Calculations with LDA in GPAW provided the maximum atomic spin moment and maximum gap near the Fermi level of the 7 point defects in crystals that contain indium listed here. The crystal structures were relaxed beforehand with PBEsol.

| crystal | crystal structure | defect | max. spin moment of an atom (μB) | max. gap near the Fermi level (eV) |
|---|---|---|---|---|
| Al2Ga3InN6 | P3m1 | Mn-doped, cell of 36 atoms | 3.35 | 0.3 |
| GaInO3 | Cm | In vacancy (4-fold site), cell of 29 atoms | 0.46 | 1.2 |
| Al2GaInO6 | Cm | Al vacancy (6-fold site), cell of 29 atoms | 0.39 | 2.6 |
| Ga5InN6 | R3 | Ga vacancy (site 2 of 3), cell of 23 atoms | 0.27 | 0.8 |
| AlGa2InO6 | R3 | Pb-doped, cell of 40 atoms | 0.20 | 1.4 |
| In2Si2O7 | C2/m | Bi-doped, cell of 33 atoms | 0.17 | 1.3 |
| InF3 | R-3c | Mg-doped, −1.5% biaxial strain in the (0001) plane, cell of 32 atoms | 0.11 | 4.0 |

Among these crystals, the maximum gap near the Fermi level is largest for Mg-doped InF3, at 4.0 eV, and smallest for Mn-doped Al2Ga3InN6, at 0.3 eV. As a tendency, the maximum atomic spin moment is smaller for the crystals with a larger maximum gap near the Fermi level. The Al vacancy in Al2GaInO6 does not follow this tendency: its maximum gap near the Fermi level is larger than that of Bi-doped In2Si2O7 (2.6 eV compared with 1.3 eV), yet its maximum atomic spin moment is larger (0.39 μB compared with 0.17 μB).